**Table of change in volume per atom, substitution energy and gap between filled and empty levels for a set of point defects in crystals that contain silicon**

For this screening we calculated the change in volume per atom, substitution energy and gap between filled and empty levels of 9 point defects in crystals that contain silicon using PBEsol as implemented in the unnamed plane-wave code, and the results are collected in the table.

```
crystal     crystal structure                      defect  change in volume (%)  substitution energy (eV)  gap between filled and empty levels (eV)
SiC                    P6_3mc  Rh-doped, cell of 32 atoms                   1.4                     4.153                                     0.000
Si                       Ia-3  Ga-doped, cell of 64 atoms                   0.2                     0.247                                     0.000
ZnCu2SiSe4             Pmn2_1  Cd-doped, cell of 32 atoms                   1.5                     0.207                                     0.454
BaCuSi2P3              P2_1/m  Sr-doped, cell of 42 atoms                  -0.9                     0.351                                     0.253
MgSiO3                   Cmcm   B-doped, cell of 60 atoms                   1.0                     5.069                                     0.000
SiGe3O8                    C2  Al-doped, cell of 24 atoms                   2.7                    -0.758                                     0.071
MnSiN2                 Pna2_1  In-doped, cell of 32 atoms                   2.7                     4.117                                     0.000
TiSiGeSnO8               Imm2   P-doped, cell of 36 atoms                   4.7                     6.175                                     0.575
SiN2                     Pa-3  Co-doped, cell of 48 atoms                   0.3                     3.230                                     0.192
```

We see no clear connection between the gap between filled and empty levels and the change in volume per atom across these crystals.